**Crystals that contain sodium: band gaps**

For 8 crystals that contain sodium, the band gaps were calculated with TASK in VASP and are given in the table. Relaxation of the structures was done first, with PBEsol. No calculation lies behind the mean atomic mass. The formula fixes it.

| crystal | mean atomic mass (u) | band gap (eV) |
|---|---|---|
| CsNa2Bi (Heusler) | 96.97 | 2.1 |
| CsNa2P (Heusler) | 52.47 | 2.5 |
| CsNa2As (Heusler) | 63.45 | 2.5 |
| KNa3H4S4 (P1) | 20.03 | 5.6 |
| NaNbS3 (Amm2) | 42.42 | 0.0 |
| NaHS (Pmc2_1) | 18.69 | 5.6 |
| NaGaS2 (I-42d) | 39.21 | 4.6 |
| K3NaH4S4 (P1) | 22.71 | 5.6 |

Crystals with a larger band gap mostly have a lower mean atomic mass. CsNa2As and NaNbS3 do not fit. The band gap is larger for CsNa2As (2.5 eV against 0.0 eV), while the mean atomic mass of CsNa2As is higher (63.45 u against 42.42 u).